**Density, effective electron mass and minimum direct gap of crystals of 5 elements**

Below you'll find the density, effective electron mass and minimum direct gap of 9 crystals of 5 elements. Everything was calculated in GPAW at the PBEsol level.

```
crystal	density (g/cm³)	electron mass (mₑ)	minimum direct gap (eV)
ZnCu2SiSe3S (P1)	5.08	0.115	0.842
Cs2SnPbBr2Cl4 (I4/mmm)	4.13	0.142	0.787
Mg2ZnCdSeS3 (Cm)	3.63	0.188	1.979
HfTiSnPbO6 (F-43m)	8.33	0.250	2.003
HfSiGeSnO8 (Pmmm)	6.81	0.313	1.367
NaCaHfNbO6 (F-43m)	5.53	0.479	2.506
BaCaZrHfO6 (Pmmm)	6.40	0.481	3.428
BaSrTiSnO6 (Pmm2)	6.21	0.579	3.131
BaSrHfTiO6 (I-4)	6.91	0.672	2.541
```

In most cases, a crystal with a larger effective electron mass also has a larger minimum direct gap. BaSrHfTiO6 and BaCaZrHfO6 don't follow the trend. The effective electron mass of BaSrHfTiO6 is 0.672 mₑ, that of BaCaZrHfO6 0.481 mₑ, yet BaSrHfTiO6 has the smaller minimum direct gap: 2.541 eV against 3.428 eV. Of the crystals listed, 3 contain barium. Their minimum direct gap averages 3.033 eV, against 1.581 eV for the remaining ones.

Not all of these crystals are known to be makeable. Some exist only on paper, and calculations like these don't settle the question.